### A table of computed formation energy, volume per atom and density for crystals that contain niobium

This table gives computed formation energy, volume per atom and density for 10 crystals that contain niobium. The calculations used PBEsol as implemented in VASP 6.6.1. The mean atomic mass is not a computed result. It follows directly from the chemical formula. These calculations do not show whether all of these crystals can be made. Some exist only on paper.

| crystal | structure | formation energy (eV/atom) | volume per atom (Å³) | mean atomic mass (u) | density (g/cm³) |
|---|---|---|---|---|---|
| Li2TaNbS6 | P4/m | -0.91 | 19.1 | 48.01 | 4.167 |
| TaNb2V3N6 | P-6 | -1.28 | 10.3 | 50.30 | 8.099 |
| Nb4Al6Ag3Si3 | Pmm2 | -0.26 | 15.8 | 58.84 | 6.200 |
| Nb2Mo2Si5Ge3 | Amm2 | -0.45 | 14.4 | 61.34 | 7.053 |
| Ta4NbVN6 | P-6 | -1.31 | 10.9 | 79.31 | 12.076 |
| Ta2NbC3 | Cmmm | -0.67 | 11.0 | 81.81 | 12.374 |
| Ti2TaNbCu2Ru2 | Pmmm | -0.20 | 14.6 | 87.35 | 9.906 |
| Ta6NbC7 | R-3m | -0.67 | 11.0 | 90.19 | 13.649 |
| YNb | CsCl type | 0.59 | 22.3 | 90.91 | 6.765 |
| TaNbW2 | C2/m | -0.06 | 16.5 | 160.38 | 16.143 |

Crystals with a larger volume per atom tend to have a higher formation energy. The trend is not strict. Li2TaNbS6 and Nb2Mo2Si5Ge3 run against this trend. Li2TaNbS6 has the larger volume per atom (19.1 Å³ against 14.4 Å³). Yet its formation energy is lower (-0.91 eV/atom against -0.45 eV/atom). Averaged over the 7 crystals that contain tantalum, the formation energy is -0.73 eV/atom. The other crystals give a mean of -0.04 eV/atom. The formation energy spans from -1.31 eV/atom for Ta4NbVN6 to 0.59 eV/atom for YNb.